For 16 manganese-doped crystals, we calculated the maximum atomic spin moment and change in volume per atom with PBEsol, using GPAW. The results are collected in the table below.

```json
[
  {"crystal": "W2MoSi6", "crystal structure": "C222", "defect": "Mn-doped, cell of 36 atoms", "max. spin moment of an atom (μB)": 1.035, "change in volume (%)": -0.8},
  {"crystal": "TaVBe2B2", "crystal structure": "P-6m2", "defect": "Mn-doped, cell of 24 atoms", "max. spin moment of an atom (μB)": 1.147, "change in volume (%)": -0.8},
  {"crystal": "ZnCo2S4", "crystal structure": "spinel", "defect": "Mn-doped, cell of 28 atoms", "max. spin moment of an atom (μB)": 2.031, "change in volume (%)": 0.8},
  {"crystal": "SiS2", "crystal structure": "I-42d", "defect": "Mn-doped, cell of 24 atoms", "max. spin moment of an atom (μB)": 2.613, "change in volume (%)": -0.7},
  {"crystal": "SiGe7", "crystal structure": "Cmm2", "defect": "Mn-doped, −1% biaxial strain in the (110) plane, cell of 32 atoms", "max. spin moment of an atom (μB)": 2.948, "change in volume (%)": 0.2},
  {"crystal": "SiGe", "crystal structure": "Cm", "defect": "Mn-doped, cell of 30 atoms", "max. spin moment of an atom (μB)": 3.017, "change in volume (%)": 0.1},
  {"crystal": "SiGe5", "crystal structure": "C222_1", "defect": "Mn-doped, cell of 24 atoms", "max. spin moment of an atom (μB)": 3.042, "change in volume (%)": 0.3},
  {"crystal": "HfSiO4", "crystal structure": "I4_1/amd", "defect": "Mn-doped, cell of 36 atoms", "max. spin moment of an atom (μB)": 3.149, "change in volume (%)": -1.3},
  {"crystal": "Cu", "crystal structure": "fcc", "defect": "Mn-doped, cell of 27 atoms", "max. spin moment of an atom (μB)": 3.365, "change in volume (%)": 0.8},
  {"crystal": "SiGe3Sn4", "crystal structure": "P3m1", "defect": "Mn-doped, +3% biaxial strain in the (0001) plane, cell of 32 atoms", "max. spin moment of an atom (μB)": 3.436, "change in volume (%)": -1.6},
  {"crystal": "GaCuSe2", "crystal structure": "I-42d", "defect": "Mn-doped, −1.6% biaxial strain in the (001) plane, cell of 32 atoms", "max. spin moment of an atom (μB)": 3.597, "change in volume (%)": 1.0},
  {"crystal": "YF3", "crystal structure": "ReO3 type", "defect": "Mn-doped, cell of 32 atoms", "max. spin moment of an atom (μB)": 3.658, "change in volume (%)": -3.5},
  {"crystal": "CrF3", "crystal structure": "R-3c", "defect": "Mn-doped, cell of 32 atoms", "max. spin moment of an atom (μB)": 3.890, "change in volume (%)": 1.0},
  {"crystal": "Au", "crystal structure": "fcc", "defect": "Mn-doped, cell of 27 atoms", "max. spin moment of an atom (μB)": 3.897, "change in volume (%)": -0.5},
  {"crystal": "CdS", "crystal structure": "Imm2", "defect": "Mn-doped, −1% biaxial strain in the (110) plane, cell of 32 atoms", "max. spin moment of an atom (μB)": 4.071, "change in volume (%)": -0.8},
  {"crystal": "Al2CoO4", "crystal structure": "spinel", "defect": "Mn-doped, cell of 28 atoms", "max. spin moment of an atom (μB)": 4.213, "change in volume (%)": 0.9}
]
```

We find no clear relation between the change in volume per atom and the maximum atomic spin moment in this table. Looking at the maximum atomic spin moment, the largest value belongs to Mn-doped Al2CoO4 (4.213 μB) and the smallest to Mn-doped W2MoSi6 (1.035 μB).